Listed here are 12 crystals that contain oxygen with their minimum direct gap and effective electron mass. The values were calculated with PBEsol+U, using Quantum ESPRESSO. The geometries were taken from an earlier relaxation with PBEsol. The column of mean atomic mass is fixed by the formula of each crystal and is not a computed result.

```json
[
  {"crystal": "Rb2CuAuO4 (Amm2)", "mean atomic mass (u)": 62, "minimum direct gap (eV)": 1.205, "electron mass (mₑ)": 1.53},
  {"crystal": "K2CuAuO4 (Amm2)", "mean atomic mass (u)": 50, "minimum direct gap (eV)": 1.086, "electron mass (mₑ)": 1.37},
  {"crystal": "Na3Co3GeO8 (P2/m)", "mean atomic mass (u)": 30, "minimum direct gap (eV)": 2.488, "electron mass (mₑ)": 1.04},
  {"crystal": "BaHf2PbO6 (Pmm2)", "mean atomic mass (u)": 80, "minimum direct gap (eV)": 3.700, "electron mass (mₑ)": 0.92},
  {"crystal": "BaTiO3 (Amm2)", "mean atomic mass (u)": 47, "minimum direct gap (eV)": 2.865, "electron mass (mₑ)": 0.83},
  {"crystal": "BaZr2PbO6 (Pmm2)", "mean atomic mass (u)": 62, "minimum direct gap (eV)": 3.554, "electron mass (mₑ)": 0.68},
  {"crystal": "Sr3ZrTi2O9 (P-3m1)", "mean atomic mass (u)": 40, "minimum direct gap (eV)": 2.650, "electron mass (mₑ)": 0.62},
  {"crystal": "KLaTi2O6 (Fm-3m)", "mean atomic mass (u)": 37, "minimum direct gap (eV)": 1.968, "electron mass (mₑ)": 0.60},
  {"crystal": "CuPb2BrO2 (R-3m)", "mean atomic mass (u)": 98, "minimum direct gap (eV)": 2.116, "electron mass (mₑ)": 0.56},
  {"crystal": "Ba2TiPbO6 (P4mm)", "mean atomic mass (u)": 63, "minimum direct gap (eV)": 1.454, "electron mass (mₑ)": 0.43},
  {"crystal": "MgTiO3 (R3m)", "mean atomic mass (u)": 24, "minimum direct gap (eV)": 3.198, "electron mass (mₑ)": 0.43},
  {"crystal": "ZnO (wurtzite)", "mean atomic mass (u)": 41, "minimum direct gap (eV)": 1.222, "electron mass (mₑ)": 0.17}
]
```

The effective electron mass and the mean atomic mass show no clear relation in this table. Of the crystals listed, Rb2CuAuO4 has the largest effective electron mass, at 1.53 mₑ, and ZnO the smallest, at 0.17 mₑ. The 3 crystals that contain copper have a mean effective electron mass of 1.15 mₑ, against 0.64 mₑ for the others.